# Band gaps of crystals of two elements: calculated values

For 7 crystals of two elements, the band gaps given here were obtained from calculations with TPSS, performed in VASP. Prior to these calculations, the structures were relaxed with HSE06. The mean atomic mass follows from the formula of each compound and is included for reference, not as a calculated result.

| crystal | structure | mean atomic mass (u) | band gap (eV) |
|---|---|---|---|
| PbF3 | Fm-3m | 66.0 | 2.32 |
| ScN | rock salt | 29.5 | 0.00 |
| SnF3 | Fm-3m | 43.9 | 3.20 |
| In2S3 | R-3c | 65.2 | 0.72 |
| HfO2 | Pca2_1 | 70.2 | 4.47 |
| SrN6 | Fddd | 24.5 | 3.98 |
| HfSe2 | Pca2_1 | 112.1 | 0.87 |

The band gap ranges from 0.00 eV for ScN to 4.47 eV for HfO2. In the present set, the mean atomic mass offers no clear indication of the band gap.